Crystals that contain aluminium: density of states near the Fermi level and formation energy

The table below lists the density of states near the Fermi level and formation energy of 11 crystals that contain aluminium, calculated with LDA in VASP. Unlike the other columns, the mean atomic mass follows from the formula alone and was not calculated.

| crystal | structure | DOS within 0.2 eV of the Fermi level (states/eV per atom) | mean atomic mass (u) | formation energy (eV/atom) |
|---|---|---|---|---|
| Al5Tl2 | C2/m | 0.4 | 77.67 | 0.123 |
| Zn2Al3 | P-3m1 | 0.4 | 42.34 | 0.121 |
| TiAlMo2 | Heusler | 1.4 | 66.69 | -0.006 |
| Al2Cu | I4/mcm | 0.3 | 39.17 | -0.190 |
| AlMo3 | Pm-3n | 0.4 | 78.71 | -0.258 |
| NbAlCo2 | P4/mmm | 0.7 | 59.44 | -0.431 |
| TaAl2Rh | P4/mmm | 0.5 | 84.46 | -0.467 |
| Al3Pt | P6_3/mmc | 0.5 | 69.01 | -0.513 |
| Hf2Al3Pd | R-3m | 0.9 | 90.72 | -0.646 |
| AlWN2 | Pmm2 | 0.2 | 59.71 | -0.771 |
| KAlRu2O6 | Imm2 | 0.7 | 36.42 | -1.791 |

No clear connection between density of states near the Fermi level and formation energy appears in these data.